**Computed minimum optical phonon frequency and maximum zone-centre phonon frequency without LO shift of crystals that contain molybdenum**

For 14 crystals that contain molybdenum, the minimum optical phonon frequency and maximum zone-centre phonon frequency without LO shift were computed at the PET-OMAD-S+D3(BJ) level with UPET. The values are given in the table. The mean atomic mass in the table was obtained directly from the formula and not from the calculations.

| crystal | structure | min. optical phonon at Γ (cm⁻¹) | max. phonon at Γ, no LO shift (cm⁻¹) | mean atomic mass (u) |
|---|---|---|---|---|
| CaMoO4 | I4_1/a | 103.0 | 871 | 33 |
| WMo3S8 | P-6m2 | 25.5 | 470 | 61 |
| WMo3S8 | Imm2 | 38.4 | 469 | 61 |
| Mo2SeS3 | P3m1 | 37.9 | 460 | 61 |
| MoSeS | P-6m2 | 37.2 | 452 | 69 |
| W3MoSe2S6 | Cm | 33.2 | 440 | 83 |
| Mo4TeSe4S3 | Pm | 32.8 | 428 | 77 |
| Mo2TeSe2S | P3m1 | 33.2 | 421 | 85 |
| Mo4Te3Se2S3 | Pm | 26.4 | 405 | 85 |
| MoSe2 | P6_3/mmc | 33.9 | 358 | 85 |
| WMoSe4 | P-6m2 | 31.7 | 358 | 99 |
| Mo2TeSe3 | P3m1 | 33.5 | 349 | 93 |
| MoTeSe | P6_3mc | 38.1 | 328 | 101 |
| MoTeSe | P-3m1 | 33.1 | 325 | 101 |

A higher maximum zone-centre phonon frequency without LO shift was, as a rule, accompanied by a lower mean atomic mass. One deviation concerned W3MoSe2S6 and Mo4TeSe4S3. Although W3MoSe2S6 had the higher maximum zone-centre phonon frequency without LO shift, with 440 cm⁻¹ against 428 cm⁻¹, its mean atomic mass (83 u) was higher than that of Mo4TeSe4S3 (77 u). Averaged over the 11 crystals that contain selenium, the maximum zone-centre phonon frequency without LO shift was 393 cm⁻¹. The remaining crystals averaged 603 cm⁻¹. The calculations placed CaMoO4 at the top of the range in maximum zone-centre phonon frequency without LO shift, with 871 cm⁻¹, and MoTeSe (P-3m1) at the bottom, with 325 cm⁻¹.